Below are 13 point defects in crystals that contain copper with their change in volume per atom and substitution energy, calculated with SevenNet-l3i5 using SevenNet.

```
crystal	crystal structure	defect	change in volume (%)	substitution energy (eV)
ZnCuO2	P3m1	F-doped, cell of 36 atoms	1.608	-1.43
Be2Cu	cubic Laves	Ni-doped, cell of 24 atoms	-0.961	-0.81
ZrCuSiP	P4/nmm	Fe-doped, cell of 32 atoms	-0.588	-0.58
BaCu4As2	R-3m	S-doped, cell of 28 atoms	-0.446	-0.53
GaCuHg2Te4	I-4	Zn-doped, cell of 40 atoms	0.722	-0.49
InCuSe2	I-42d	Mn-doped, cell of 32 atoms	1.435	-0.01
Ti2CuAg	P4mm	Zr-doped, cell of 32 atoms	1.456	0.15
AlCuIr	Pmmm	Ni-doped, cell of 24 atoms	-0.717	0.25
BaCu2As2	I4/mmm	Sn-doped, cell of 25 atoms	1.932	0.34
Al3Cu2	P-3m1	Zn-doped, cell of 30 atoms	1.281	0.77
CuBS2	I-42d	Br-doped, cell of 32 atoms	2.598	0.97
Al5Cu	P-3m1	Pb-doped, cell of 24 atoms	4.508	1.41
CuPb2TeO6	I4/m	N-doped, cell of 50 atoms	2.844	3.87
```

Ordering the crystals by rising change in volume per atom puts them roughly in order of rising substitution energy too. The tendency does not hold for F-doped ZnCuO2 and Ni-doped AlCuIr. With 1.608 %, F-doped ZnCuO2 has a larger change in volume per atom than Ni-doped AlCuIr (-0.717 %), while its substitution energy, -1.43 eV, is lower than that of Ni-doped AlCuIr (0.25 eV). The highest substitution energy belongs to N-doped CuPb2TeO6 (3.87 eV), the lowest substitution energy to F-doped ZnCuO2 (-1.43 eV).